The table below lists the lattice parameter a and lattice parameter b of 7 crystals of space group P1 that contain carbon, all calculated with PBE in VASP.

\begin{tabular}{lrr}
\hline
crystal & a (Å) & b (Å) \\
\hline
SiGe3C2S2O2 & 5.66 & 5.787 \\
Mn4FeC2 & 4.48 & 4.963 \\
Si5C7 & 4.62 & 4.692 \\
Si10GeSnC8 & 5.72 & 5.717 \\
Si10GeSn8C & 7.11 & 7.123 \\
Si8GeSnC10 & 5.47 & 6.319 \\
Si3GeC2S2O2 & 5.58 & 5.676 \\
\hline
\end{tabular}

- The largest lattice parameter a in the table belongs to Si10GeSn8C (7.11 Å), the smallest to Mn4FeC2 (4.48 Å).
- There is a general tendency in the table for the lattice parameter a to be larger when the lattice parameter b is larger.
- Si8GeSnC10 and Si10GeSnC8 go against this trend. Si8GeSnC10 has the larger lattice parameter b of the two (6.319 Å against 5.717 Å), yet its lattice parameter a, 5.47 Å, is smaller than that of Si10GeSnC8, 5.72 Å.
- Averaged over the 3 crystals that contain tin, the lattice parameter a is 6.10 Å. For the remaining crystals the mean is 5.08 Å.